# Volume per atom and band gap of crystals of three elements

For 16 crystals of three elements, the table gives the volume per atom and band gap. These are calculated values, obtained with PW91 in GPAW 26.7.0.

| crystal | structure | volume per atom (Å³) | band gap (eV) |
|---|---|---|---|
| CsKCl2 | P4/mmm | 38.802 | 4.66 |
| LiNbO3 | R3c | 10.860 | 3.63 |
| Na2HF | P4/mmm | 13.279 | 3.62 |
| Sc2CdO4 | spinel | 13.211 | 2.82 |
| ZrNiF6 | Fm-3m | 16.283 | 1.71 |
| GaAlP2 | R3m | 21.047 | 1.63 |
| Zn2SeS | P-4m2 | 21.710 | 1.47 |
| CaPdCl6 | R-3 | 25.271 | 1.13 |
| Ga3AlAs4 | P-43m | 23.791 | 0.50 |
| Pb2TeSe | P4/mmm | 32.593 | 0.17 |
| ZnPbS2 | R-3m | 21.328 | 0.16 |
| Si2SnC5 | P3m1 | 11.083 | 0.00 |
| GaInSb2 | P-4m2 | 32.818 | 0.00 |
| TiTaCo6 | P-6m2 | 11.802 | 0.00 |
| Ga6As5N | P31m | 21.427 | 0.00 |
| MnFeNi2 | P-6m2 | 11.015 | 0.00 |

The band gap and the volume per atom do not appear to be related in any clear way here. Keep in mind that PW91 usually overestimates volumes slightly. The densities are therefore slightly too low.